Table of lattice parameter a and band gap for crystals of space group P1 that contain oxygen

The table lists the lattice parameter a and band gap of 6 crystals of space group P1 that contain oxygen, calculated with rev-vdW-DF2 in VASP.

```
crystal   a (Å)  band gap (eV)
SnPb2O4    5.15            1.9
H2SO3      4.80            5.2
H2SeO3     4.59            4.2
Re2Cl5O4   5.58            0.5
TeH2O3     4.47            3.3
P8Se11O    4.29            1.6
```

No crystal here exceeds Re2Cl5O4 in lattice parameter a, and none falls below P8Se11O. Knowing the band gap of a crystal here says little about its lattice parameter a.